### The Young's modulus, longitudinal speed of sound and volume per atom of crystals that contain tellurium

Here are the Young's modulus, longitudinal speed of sound and volume per atom I calculated for 13 crystals that contain tellurium, using MACE-MPA-0 as implemented in MACE.

```
crystal       structure  Young's modulus (GPa)  longitudinal speed of sound (km/s)  volume per atom (Å³)
Cs2K3CuTeO2       P-4m2                  22.74                                 3.1                33.900
Bi2Sb2Te3Se3         Pm                  18.45                                 2.2                32.303
Sn2Te3S            R-3m                  19.34                                 2.4                31.515
GaInTeS              Pm                  26.88                                 2.8                30.978
LiAuTe4            P2/c                  22.92                                 2.3                30.180
Mg8Te3Se2S3          Pm                  44.94                                 4.7                28.220
Sn4Te2SeS5           Cm                  47.21                                 3.4                27.110
Ge3PbTeSe3       P4/mmm                  69.15                                 3.7                26.021
PdPt3Te7Se           P1                  67.45                                 3.3                24.483
Mg2Zn2TeS3         Amm2                  49.81                                 4.7                24.073
CuGe3TeSe3       P4/mmm                  81.08                                 4.1                22.242
La4TeS3O4            Cm                  88.61                                 4.8                20.608
ZnTeO4             Pnma                  50.12                                 3.8                14.335
```

The longitudinal speed of sound ranges from 2.2 km/s for Bi2Sb2Te3Se3 up to 4.8 km/s for La4TeS3O4. The longitudinal speed of sound follows the Young's modulus fairly well, in the sense that crystals whose Young's modulus is higher mostly have a higher longitudinal speed of sound too. PdPt3Te7Se and Mg8Te3Se2S3 go against the trend. With a Young's modulus of 67.45 GPa, PdPt3Te7Se lies above Mg8Te3Se2S3 at 44.94 GPa, while its longitudinal speed of sound is lower, at 3.3 km/s against 4.7 km/s.

Keep in mind that these calculations say nothing about whether every one of these crystals can be made, and some are known only on paper.